### Bulk modulus and elastic constant C33 of crystals of three elements

Here we have 15 crystals of three elements, and the table gives their bulk modulus and elastic constant C33 as we calculate them with MACE-MPA-0 in MACE 0.3.16. We work out the mean atomic mass from the formula, so it isn't a result of the calculations.

| crystal | structure | mean atomic mass (u) | bulk modulus (GPa) | C33 (GPa) |
|---|---|---|---|---|
| GaIn2Sb3 | I-4m2 | 111 | 43.69 | 60.4 |
| Ta4NiRu | I422 | 147 | 230.39 | 343.4 |
| Al2PN | R-3m | 25 | 115.27 | 248.8 |
| ReW2O9 | P-3m1 | 58 | 204.29 | 287.4 |
| MgSeO | R3m | 40 | 90.20 | 149.9 |
| Ga2In3N5 | R-3m | 55 | 179.58 | 346.1 |
| Sr2CaTe3 | P-3m1 | 100 | 34.25 | 55.3 |
| NiIrSi4 | P4/mmm | 61 | 170.14 | 217.2 |
| Mn3Co3Ni4 | P4mm | 58 | 128.51 | 264.7 |
| Cu4SnAs10 | R3m | 75 | 46.35 | 88.7 |
| FeCoPt | P3m1 | 103 | 189.58 | 297.7 |
| Ta2NbN3 | P-6 | 83 | 361.78 | 581.7 |
| TaV3C4 | P-6m2 | 48 | 223.81 | 566.8 |
| Ti2AlN3 | P6_3mc | 27 | 190.81 | 235.0 |
| CuSnO2 | P4/nmm | 54 | 57.61 | 45.2 |

Of all these crystals, Sr2CaTe3 shows the lowest bulk modulus at 34.25 GPa, while Ta2NbN3 reaches 361.78 GPa, the highest bulk modulus here. The table shows a clear tendency. Crystals whose bulk modulus is higher mostly have an elastic constant C33 that is higher too. Take ReW2O9 and Ga2In3N5. The bulk modulus of ReW2O9 is higher, 204.29 GPa against 179.58 GPa, but its elastic constant C33, 287.4 GPa, is lower than that of Ga2In3N5, 346.1 GPa. We get a mean bulk modulus of 271.99 GPa for the 3 crystals that contain tantalum and 120.86 GPa for all the others.